# Table of maximum zone-centre phonon frequency without LO shift, density, minimum optical phonon frequency and lattice parameter b: crystals of space group Pmn2_1 that contain oxygen

I computed the maximum zone-centre phonon frequency without LO shift, density, minimum optical phonon frequency and lattice parameter b for 7 crystals of space group Pmn2_1 that contain oxygen with PET-OMAD-S, using UPET, and collect the results in the following table.

| crystal | max. phonon at Γ, no LO shift (cm⁻¹) | density (g/cm³) | min. optical phonon at Γ (cm⁻¹) | b (Å) |
|---|---|---|---|---|
| AlHO2 | 2051.7 | 3.552 | 275.70 | 4.19 |
| Li3SbO4 | 722.1 | 3.757 | 94.92 | 5.58 |
| Li3BiO4 | 632.8 | 5.112 | 69.66 | 5.67 |
| GaHO2 | 2186.3 | 5.432 | 148.07 | 4.31 |
| TiWO5 | 975.7 | 5.656 | 26.25 | 3.86 |
| InHO2 | 1927.0 | 6.176 | 101.20 | 4.56 |
| MgHf2CdO6 | 756.3 | 8.364 | −88.20 | 5.56 |

Crystals with a higher maximum zone-centre phonon frequency without LO shift mostly have a smaller lattice parameter b. The tendency does not hold for GaHO2 and TiWO5: although the maximum zone-centre phonon frequency without LO shift of GaHO2 (2186.3 cm⁻¹) is higher than that of TiWO5 (975.7 cm⁻¹), the lattice parameter b of GaHO2 (4.31 Å) is larger than that of TiWO5 (3.86 Å). I find no steady trend in the maximum zone-centre phonon frequency without LO shift as one element is replaced by the next heavier one in its group: AlHO2 2051.7 cm⁻¹, GaHO2 2186.3 cm⁻¹, InHO2 1927.0 cm⁻¹.

A negative entry in this phonon table stands for an imaginary frequency, so I conclude that the structure is not stable in this form.